The table below lists 15 crystals of space group Pnma with their Poisson's ratio, Grüneisen parameter, linear thermal expansion coefficient at 300 K and entropy at 298 K. All values were calculated with PET-OMAD-S in UPET.

```
crystal,Poisson's ratio,Grüneisen parameter at 300 K,linear thermal expansion at 300 K (×10⁻⁶/K),entropy at 298 K (J/(K·mol of atoms))
LaSi,0.29,1.574,12.6,35
TaPtSi,0.35,2.363,9.3,33
HfPtSi,0.29,2.031,8.6,32
TiCu,0.34,1.752,13.0,31
HfPdSi,0.27,1.843,8.9,30
NbPdSi,0.32,2.100,9.2,28
HfNiSi,0.25,1.690,8.6,28
TiPtSi,0.29,1.933,8.7,27
TiPdSi,0.28,1.758,9.0,26
CaF2,0.32,1.544,20.4,24
TiCoSi,0.28,1.493,7.9,23
TiSi,0.23,1.515,8.4,21
SrH2,0.24,1.280,18.2,16
CoB,0.28,1.579,6.5,15
TiB,0.16,1.272,6.5,14
```

On the whole, a higher Poisson's ratio tends to come with a higher entropy at 298 K. CaF2 and HfPdSi go against this tendency. With a Poisson's ratio of 0.32, CaF2 is above HfPdSi (0.27), while the entropy at 298 K of CaF2, 24 J/(K·mol of atoms), is lower than that of HfPdSi, 30 J/(K·mol of atoms). TaPtSi has the highest Poisson's ratio of all entries (0.35), while TiB has the lowest (0.16).